**Crystals of three elements: mean nearest-neighbour distance and maximum atomic spin moment**

Values for mean nearest-neighbour distance and maximum atomic spin moment of 10 crystals of three elements come from RPBE calculations run in SIESTA. The mean atomic mass is not a computed result, it follows from the formula.

```
crystal          structure  mean nearest-neighbour distance (Å)  max. spin moment of an atom (μB)  mean atomic mass (u)
BaCo2As2            I4/mmm                                 2.59                               0.6                    81
Co4AgRh                P-6                                 2.58                               1.8                    74
Fe2CoPd             P4/mmm                                 2.54                               3.0                    69
RbNiF3    cubic perovskite                                 2.27                               1.6                    40
CoAg2O2               R-3m                                 2.27                               0.2                    61
CoNiO2                R-3m                                 2.12                               2.4                    37
ZrCrF6               Fm-3m                                 2.05                               3.7                    32
ZrCoF6               Fm-3m                                 2.04                               2.7                    33
TiVO4                 Cmmm                                 1.95                               1.0                    27
MnAs2O6              P-31m                                 1.94                               4.6                    33
```

The mean nearest-neighbour distance ranges from 1.94 Å for MnAs2O6 to 2.59 Å for BaCo2As2. Where the mean nearest-neighbour distance is larger, the mean atomic mass is mostly higher as well. ZrCrF6 breaks the pattern relative to MnAs2O6, with a larger mean nearest-neighbour distance (2.05 Å vs 1.94 Å) but a lower mean atomic mass (32 u vs 33 u).